Using UPET with PET-MAD-S 1.6, we calculated the volume per atom and Debye temperature of 17 crystals of space group P3m1, and the results are collected in the table.

| crystal | volume per atom (Å³) | elastic Debye temperature (K) |
|---|---|---|
| Al5BP2N4 | 12.1 | 802.2 |
| Hf2TaNbN4 | 11.0 | 553.4 |
| Nb5MoB3C3 | 11.6 | 533.3 |
| ZrHfNbN3 | 11.6 | 501.5 |
| Y3ScIn4B4N12 | 12.5 | 433.6 |
| Si3Sn | 23.6 | 389.6 |
| AlWC2 | 12.5 | 348.3 |
| Ga2InAsP2 | 22.9 | 332.7 |
| AlGaSbP | 24.8 | 322.4 |
| AlIn2Sb2P | 29.8 | 233.3 |
| CuAuSnSb | 21.1 | 207.5 |
| Mg2HgTe2S | 30.6 | 188.1 |
| Ga3In2AuSb6 | 30.9 | 186.4 |
| Zr3HfRe8 | 17.4 | 181.4 |
| Cd8Te4SeS3 | 30.5 | 162.8 |
| HgZnTe2 | 31.9 | 151.3 |
| Hg4TeSe2S | 30.2 | 141.5 |

Al5BP2N4 has the highest Debye temperature in the table, at 802.2 K, and Hg4TeSe2S the lowest, at 141.5 K. Crystals with a larger volume per atom mostly have a lower Debye temperature, though there are exceptions. For AlGaSbP (volume per atom 24.8 Å³, Debye temperature 322.4 K) and Zr3HfRe8 (volume per atom 17.4 Å³, Debye temperature 181.4 K), the tendency fails: the larger volume per atom belongs to AlGaSbP, yet its Debye temperature is higher.